Calculated mean nearest-neighbour distance and Poisson's ratio for crystals that contain carbon

Using VASP with PBEsol, we computed the mean nearest-neighbour distance and Poisson's ratio of 12 crystals that contain carbon. The results are listed in the table.

```json
[
  {"crystal": "CO2", "structure": "P4_12_12", "mean nearest-neighbour distance (Å)": 1.3742, "Poisson's ratio": 0.112},
  {"crystal": "ZrSi3C4", "structure": "Amm2", "mean nearest-neighbour distance (Å)": 1.9225, "Poisson's ratio": 0.306},
  {"crystal": "WSiC2", "structure": "P6_3mc", "mean nearest-neighbour distance (Å)": 1.9282, "Poisson's ratio": 0.290},
  {"crystal": "Zn3Si2GeC3S3", "structure": "P31m", "mean nearest-neighbour distance (Å)": 2.0387, "Poisson's ratio": 0.242},
  {"crystal": "Mn3InC", "structure": "Pm-3m", "mean nearest-neighbour distance (Å)": 2.0899, "Poisson's ratio": 0.261},
  {"crystal": "HfCrC2", "structure": "P4/mmm", "mean nearest-neighbour distance (Å)": 2.1524, "Poisson's ratio": 0.225},
  {"crystal": "CsRbPdC2", "structure": "P3m1", "mean nearest-neighbour distance (Å)": 2.1865, "Poisson's ratio": 0.323},
  {"crystal": "TaMoC2", "structure": "P4/mmm", "mean nearest-neighbour distance (Å)": 2.1954, "Poisson's ratio": 0.260},
  {"crystal": "ZrTa3C4", "structure": "Pm-3m", "mean nearest-neighbour distance (Å)": 2.2464, "Poisson's ratio": 0.213},
  {"crystal": "TaC", "structure": "NiAs type", "mean nearest-neighbour distance (Å)": 2.2639, "Poisson's ratio": 0.256},
  {"crystal": "Hf4C3N", "structure": "Pm-3m", "mean nearest-neighbour distance (Å)": 2.2886, "Poisson's ratio": 0.191},
  {"crystal": "InC", "structure": "rock salt", "mean nearest-neighbour distance (Å)": 2.3834, "Poisson's ratio": 0.304}
]
```

The Poisson's ratio ranged from 0.112 for CO2 to 0.323 for CsRbPdC2. No clear relation between Poisson's ratio and mean nearest-neighbour distance could be seen in this table. For ZrSi3C4 and InC, the Poisson's ratio was nearly equal, 0.306 against 0.304, yet the mean nearest-neighbour distance differed clearly, 1.9225 Å against 2.3834 Å.